Using VASP with r2SCAN, the density of states near the Fermi level, maximum shift of a host atom and outward shift of the neighbours of 14 point defects in crystals that contain niobium were calculated, and they are listed in the following table.

```
crystal     crystal structure                                                       defect  DOS within 0.4 eV of the Fermi level (states/eV per atom)  max. shift of a host atom (Å)  mean outward shift of neighbours (Å)
NbW4                   I4/mmm           W vacancy (next to 4 Nb and 4 W), cell of 24 atoms                                                      0.501                          0.065                                −0.049
TiNbAl2Ru4             P4/mmm                                 Nb vacancy, cell of 31 atoms                                                      0.672                          0.048                                −0.048
Nb2PC                P6_3/mmc                                 Nb vacancy, cell of 31 atoms                                                      0.266                          0.090                                −0.012
NbAlWC                  P-6m2         Al vacancy (next to 6 Al and 6 Nb), cell of 31 atoms                                                      0.442                          0.082                                −0.011
Nb3Sb                   Pm-3n                                 Nb vacancy, cell of 31 atoms                                                      0.630                          0.049                                 0.005
Nb6C5N                  P-31m              N-on-C antisite (site 3 of 3), cell of 36 atoms                                                      0.397                          0.028                                 0.010
TaNb3C4                 Pm-3m                                 Nb vacancy, cell of 31 atoms                                                      0.329                          0.073                                 0.021
Ti4Nb3Al9              P4/mmm  Nb-on-Al antisite (next to 8 Al and 4 Ti), cell of 32 atoms                                                      0.566                          0.109                                 0.032
TaNbVC3                  P3m1                                  V vacancy, cell of 23 atoms                                                      0.314                          0.120                                 0.054
Nb3Sn                   Pm-3n                          Sn-on-Nb antisite, cell of 32 atoms                                                      0.857                          0.105                                 0.055
NbPbO3       cubic perovskite                                 Nb vacancy, cell of 39 atoms                                                      0.251                          0.330                                 0.090
NbW2Si5Ge                  Cm   Ge-on-W antisite (next to 2 Ge and 8 Si), cell of 27 atoms                                                      0.230                          0.173                                 0.099
HfTaNbC3                 Imm2                                 Ta vacancy, cell of 29 atoms                                                      0.235                          0.141                                 0.104
Ti3NbO8                  Cmmm                    O vacancy (site 2 of 3), cell of 23 atoms                                                      0.482                          0.403                                 0.346
```

The O vacancy in Ti3NbO8 has the largest outward shift of the neighbours in the table, 0.346 Å, and the W vacancy in NbW4 has the smallest, −0.049 Å. As a tendency, the outward shift of the neighbours increases with the maximum shift of a host atom, so crystals with a larger maximum shift of a host atom mostly show a larger outward shift of the neighbours. An exception is the W vacancy in NbW4, whose maximum shift of a host atom of 0.065 Å is larger than that of the N-on-C antisite in Nb6C5N (0.028 Å), while its outward shift of the neighbours, −0.049 Å, is smaller than that of the N-on-C antisite in Nb6C5N, 0.010 Å.